### Poisson's ratio, Young's modulus, volume per atom and longitudinal speed of sound for a set of crystals that contain calcium

Using MACE-MPA-0 in MACE, I worked out the Poisson's ratio, Young's modulus, volume per atom and longitudinal speed of sound for 9 crystals that contain calcium, and these calculated values make up the table below.

| crystal | structure | Poisson's ratio | Young's modulus (GPa) | volume per atom (Å³) | longitudinal speed of sound (km/s) |
|---|---|---|---|---|---|
| Ca4Se3O | Pm-3m | 0.227 | 85.9 | 23.9 | 5.26 |
| CaLi4HgSn2 | R-3m | 0.229 | 45.1 | 21.0 | 3.23 |
| CaMnPBr | P4/mmm | 0.237 | 74.4 | 23.4 | 4.89 |
| Sr3CaMg8 | P3m1 | 0.238 | 40.2 | 30.7 | 4.59 |
| Ca2AlSbO6 | Fm-3m | 0.249 | 244.1 | 11.6 | 7.94 |
| Ca2PbO4 | Pbam | 0.293 | 133.3 | 14.3 | 5.50 |
| CaZrMoO6 | P312 | 0.305 | 100.8 | 14.1 | 5.71 |
| Ca4Se3SO12 | Pm | 0.310 | 73.8 | 14.8 | 5.43 |
| CaB6 | Pm-3m | 0.331 | 150.6 | 10.1 | 9.51 |

Looking at the Poisson's ratio, the two ends of the range are CaB6 at 0.331 and Ca4Se3O at 0.227. There is a general tendency for the volume per atom to be smaller where the Poisson's ratio is higher. One exception concerns Ca4Se3SO12 and Ca2AlSbO6. The Poisson's ratio is higher for Ca4Se3SO12 (0.310) than for Ca2AlSbO6 (0.249), while the volume per atom of Ca4Se3SO12, at 14.8 Å³, is larger than that of Ca2AlSbO6, at 11.6 Å³.